rSCAN calculations in GPAW 26.7.0 gave the band gaps listed here for 9 crystals that contain tellurium. Structures: relaxed with PBE+D3(BJ) before these calculations. The mean atomic mass follows directly from the formula.

| crystal | band gap (eV) | mean atomic mass (u) |
|---|---|---|
| TaTe2 (P6_3/mmc) | 0.00 | 145 |
| HfTeS (P3m1) | 0.00 | 113 |
| W2TeS3 (P3m1) | 0.51 | 99 |
| Al4TeSe2S (P3m1) | 0.96 | 53 |
| In4TeSe2S (P3m1) | 0.53 | 97 |
| WMoTeSe3 (P3m1) | 0.73 | 107 |
| PtTeSe (P3m1) | 0.00 | 134 |
| WTeSe (Pm) | 0.00 | 130 |
| Ga4TeSe2S (P3m1) | 0.97 | 75 |

The band gap shows no steady trend down the group: Al4TeSe2S 0.96 eV, Ga4TeSe2S 0.97 eV, In4TeSe2S 0.53 eV. In most pairs of crystals, the one with the larger band gap has the lower mean atomic mass.

Compare WMoTeSe3 and W2TeS3: the band gap is 0.73 eV against 0.51 eV, so larger for WMoTeSe3, but the mean atomic mass of WMoTeSe3, 107 u, is higher than the 99 u of W2TeS3. The 5 crystals that contain sulfur average 0.59 eV in band gap, the others 0.18 eV.